Calculated maximum atomic spin moment and band gap on the k-point mesh of crystals that contain oxygen

This table lists the maximum atomic spin moment and band gap on the k-point mesh of 13 crystals that contain oxygen, which I calculated with r2SCAN in VASP. The geometries were relaxed with PBE+U in a separate step before I ran these calculations. A gap below 0.1 eV counts as zero. The column with the mean atomic mass comes from the formulas, not from the calculations.

| crystal | structure | max. spin moment of an atom (μB) | mean atomic mass (u) | gap on the k-point mesh (eV) |
|---|---|---|---|---|
| NaCo2AuO3 | P2_12_12_1 | 2.5 | 55 | 1.35 |
| ZnCrHgO4 | P4_322 | 2.2 | 55 | 0.00 |
| La2LuCr3O9 | P6_3cm | 3.0 | 50 | 0.00 |
| CrWO4 | Cmmm | 3.0 | 50 | 0.00 |
| Ba5Mn5O14 | P-3m1 | 3.3 | 49 | 0.44 |
| BaYCrO4 | Pnma | 2.8 | 49 | 1.55 |
| MnFe2Ag3O6 | P-3m1 | 4.2 | 49 | 0.00 |
| RbMn2O3 | R-3m | 4.4 | 41 | 0.00 |
| Li5MnAg3O6 | Cc | 2.8 | 34 | 0.52 |
| ScV4Cu3O12 | C2/m | 1.1 | 32 | 0.00 |
| LiMn4InO10 | Pm | 3.6 | 31 | 0.14 |
| Li5Cr2Ni5O12 | C2 | 2.5 | 26 | 0.00 |
| K2VS2O7 | P2_12_12 | 2.6 | 25 | 1.83 |

In this table I see no clear relation between the band gap on the k-point mesh and the maximum atomic spin moment. In this table RbMn2O3 reaches the largest maximum atomic spin moment, 4.4 μB, while ScV4Cu3O12 has the smallest maximum atomic spin moment, 1.1 μB.